Table of electron affinity, minimum direct gap and ionisation energy for films that contain hafnium

All values in the table were calculated with HSE06 using VASP 6.6.1. They cover the electron affinity, minimum direct gap and ionisation energy of 9 films that contain hafnium. Geometries were taken from a prior relaxation with PBE.

```
crystal           crystal structure                    film  electron affinity (eV)  minimum direct gap (eV)  ionisation energy (eV)
HfSi2O6(001)                      –  8 Å, Hf at the surface                   1.444                      2.1                    3.59
Zr3Hf2O10(100)                    –  9 Å, Hf at the surface                   1.642                      4.7                    6.14
HfO2(001)                  I4_1/amd                  10.6 Å                   1.831                      5.2                    6.94
ZrHfO4(100)                   I-4m2                   4.0 Å                   2.309                      6.4                    8.44
HfAl2PbO6(11-20)              P-3m1                   7.0 Å                   2.547                      2.9                    5.40
HfC(110)                zinc blende                   7.1 Å                   2.759                      1.0                    3.74
HfTiO4(001)                    P2/c                   7.7 Å                   3.304                      3.8                    7.10
HfPbS3(010)                    Pnma                   7.6 Å                   4.114                      2.8                    6.84
HfSiSe(100)                  P4/nmm                   3.6 Å                   4.630                      0.5                    5.09
```

Crystals with a larger minimum direct gap tend to have a higher ionisation energy as well. The trend does not hold for HfSi2O6(001) compared with HfSiSe(100). With a minimum direct gap of 2.1 eV against 0.5 eV, HfSi2O6(001) still has the lower ionisation energy, 3.59 eV against 5.09 eV.